The table lists the minimum optical phonon frequency, Young's modulus and transverse speed of sound of 11 crystals of three elements, calculated with PET-OMat-S in UPET 0.3.1.

```
crystal	structure	min. optical phonon at Γ (cm⁻¹)	Young's modulus (GPa)	transverse speed of sound (km/s)
Mn3CoB4	Pm	203.39	392	4.840
Ta3Si5Ge	Cm	106.85	276	3.482
HfTa2N3	P2/m	-158.60	220	2.346
Al2NiPt	P2_1	103.36	201	2.881
Co2NiPd	Pmm2	115.14	199	2.794
TaGaO4	C2/m	83.73	169	3.057
LiCo2O4	Imma	148.65	147	3.462
DyPtBi	half-Heusler	109.79	114	1.902
AlCoAg	P3m1	79.29	108	2.333
In3P2N	P3m1	45.49	83	2.503
ZnHg2Te3	C2	23.64	25	1.173
```

As a rule, though with exceptions, the crystals with a higher transverse speed of sound also have a higher Young's modulus. The tendency does not hold for LiCo2O4 and HfTa2N3. The transverse speed of sound of LiCo2O4 is higher, 3.462 km/s against 2.346 km/s, but its Young's modulus, 147 GPa, is lower than that of HfTa2N3, 220 GPa. The highest Young's modulus in the table belongs to Mn3CoB4, at 392 GPa. The lowest Young's modulus belongs to ZnHg2Te3, at 25 GPa. Phonon frequencies listed with a negative sign are imaginary. A structure that has such a mode is not stable in the form considered here.